Crystals that contain platinum: minimum optical phonon frequency, elastic constant C11, longitudinal speed of sound and Drude plasma energy

We calculate the minimum optical phonon frequency, elastic constant C11, longitudinal speed of sound and Drude plasma energy of 7 crystals that contain platinum with PBEsol, using GPAW, and collect the values in the table below.

| crystal | structure | min. optical phonon at Γ (cm⁻¹) | C11 (GPa) | longitudinal speed of sound (km/s) | Drude plasma energy (eV) |
|---|---|---|---|---|---|
| Al2PtRu | P4/mmm | 134.1 | 364 | 5.8 | 4.8 |
| TiPt3 | Cu3Au type | 107.3 | 381 | 4.9 | 2.5 |
| Al2Pt | antifluorite | 238.6 | 184 | 4.9 | 8.0 |
| Cu3Pt | Cu3Au type | 141.8 | 239 | 4.6 | 6.6 |
| Cu2PtW | P4/mmm | 64.0 | 302 | 4.2 | 5.2 |
| AuPt3 | Cu3Au type | 114.9 | 309 | 4.0 | 6.9 |
| Ga2Pt | antifluorite | 168.5 | 155 | 3.9 | 8.3 |

On the whole, the elastic constant C11 falls as the Drude plasma energy rises, with some exceptions. An exception is AuPt3: its Drude plasma energy of 6.9 eV is higher than that of Cu3Pt (6.6 eV), while its elastic constant C11 of 309 GPa is higher than that of Cu3Pt (239 GPa). The Drude plasma energy is highest for Ga2Pt, at 8.3 eV, and lowest for TiPt3, at 2.5 eV.